## Calculated density and lattice parameter a for crystals with the cubic perovskite structure

In this experiment 7 crystals with the cubic perovskite structure were calculated with BLYP in VASP, and their density and lattice parameter a are set out below. The column of mean atomic mass derives from the formula alone, not from the calculations. The volumes from BLYP are typically a little too large, and the densities therefore a little too small.

| crystal | density (g/cm³) | mean atomic mass (u) | a (Å) |
|---|---|---|---|
| CsSnI3 | 3.878 | 126 | 6.47 |
| SrVO3 | 5.207 | 37 | 3.90 |
| KNbO3 | 4.458 | 36 | 4.06 |
| PbTiO3 | 7.790 | 61 | 4.01 |
| CsPbCl3 | 3.714 | 89 | 5.84 |
| KFeF3 | 3.414 | 30 | 4.20 |
| KTaO3 | 6.628 | 54 | 4.06 |

The density and the lattice parameter a broadly run against each other: crystals whose density is higher mostly have a smaller lattice parameter a. CsSnI3 and KFeF3 do not fit the pattern. With 3.878 g/cm³, CsSnI3 has a higher density than KFeF3 with 3.414 g/cm³, yet the lattice parameter a of CsSnI3 (6.47 Å) is larger than that of KFeF3 (4.20 Å). For the 4 crystals that contain oxygen, the mean lattice parameter a comes to 4.01 Å. The remaining crystals average 5.50 Å. Of the crystals in the table, CsSnI3 has the largest lattice parameter a, at 6.47 Å, and SrVO3 the smallest, at 3.90 Å.